## Calculated maximum atomic spin moment and maximum gap near the Fermi level for point defects in crystals that contain fluorine

Here we look at 6 point defects in crystals that contain fluorine. For each one, the table gives the maximum atomic spin moment and maximum gap near the Fermi level as calculated with SCAN using VASP. One detail to keep in mind is that the crystal structures were relaxed with PBE before these calculations were made.

| crystal | crystal structure | defect | max. spin moment of an atom (μB) | max. gap near the Fermi level (eV) |
|---|---|---|---|---|
| Rb2SnF6 | P-3 | Rb vacancy, cell of 26 atoms | 0.076 | 6.07 |
| Na2LiF3 | P-3m1 | Na vacancy, cell of 23 atoms | 0.124 | 7.46 |
| CaAlF5 | C2/c | Pb-doped, cell of 28 atoms | 0.322 | 4.64 |
| CaClF | P6_3/mmc | H interstitial, cell of 25 atoms | 0.351 | 2.73 |
| Cs2NaYF6 | Fm-3m | 16.7% S | 0.554 | 4.06 |
| LiMnF3 | P6_322 | F interstitial, cell of 31 atoms | 4.631 | 1.93 |

A quick scan shows that the maximum gap near the Fermi level ranges from 1.93 eV for the F interstitial in LiMnF3 up to 7.46 eV for the Na vacancy in Na2LiF3. Next, compare maximum atomic spin moment and maximum gap near the Fermi level. In this table, a larger maximum atomic spin moment usually goes along with a smaller maximum gap near the Fermi level. Exceptions do occur, such as the Na vacancy in Na2LiF3 compared with the Rb vacancy in Rb2SnF6. With 0.124 μB against 0.076 μB, the Na vacancy in Na2LiF3 has the larger maximum atomic spin moment, but its maximum gap near the Fermi level (7.46 eV) is larger than that of the Rb vacancy in Rb2SnF6 (6.07 eV).